# Films that contain arsenic: electron affinity, band gap and mean nearest-neighbour distance

The following table holds calculated electron affinity, band gap and mean nearest-neighbour distance for 10 films that contain arsenic. VASP 6.6.1 was used with PBE for all of them.

```
crystal,crystal structure,film,electron affinity (eV),band gap (eV),mean nearest-neighbour distance (Å)
Al2InSb2As(11-20),P3m1,6.6 Å,4.7,0.265,2.630
Al5As3P2(110),–,"10 Å, P at the surface",4.6,0.833,2.412
AlAs(110),zinc blende,14.2 Å,4.4,0.870,2.466
InAs(110),zinc blende,6.5 Å,4.4,0.531,2.670
In2SbAs(110),–,"9 Å, As at the surface",4.2,0.564,2.743
GaIn4Sb3As2(11-20),R3m,9.0 Å,4.0,0.660,2.697
AlGaSbAs(010),Cm,10.5 Å,4.0,0.836,2.523
Al5As4P(11-20),R3m,4.0 Å,3.7,1.995,2.384
In2AsP(110),I-42d,4.3 Å,3.6,1.682,2.549
Ca4AsPI2(010),C2/m,8.7 Å,2.5,1.381,2.903
```

No crystal in the table has an electron affinity above that of Al2InSb2As(11-20), which is 4.7 eV. No crystal has one below that of Ca4AsPI2(010), which is 2.5 eV. Crystals with a larger electron affinity mostly have a smaller band gap. Compare AlAs(110) with GaIn4Sb3As2(11-20). AlAs(110) has an electron affinity of 4.4 eV, GaIn4Sb3As2(11-20) one of 4.0 eV. Still, AlAs(110) has a larger band gap, with 0.870 eV against 0.660 eV. Group the crystals by whether they contain phosphorus. There are 4 that do, with a mean electron affinity of 3.6 eV. The others have a mean electron affinity of 4.3 eV.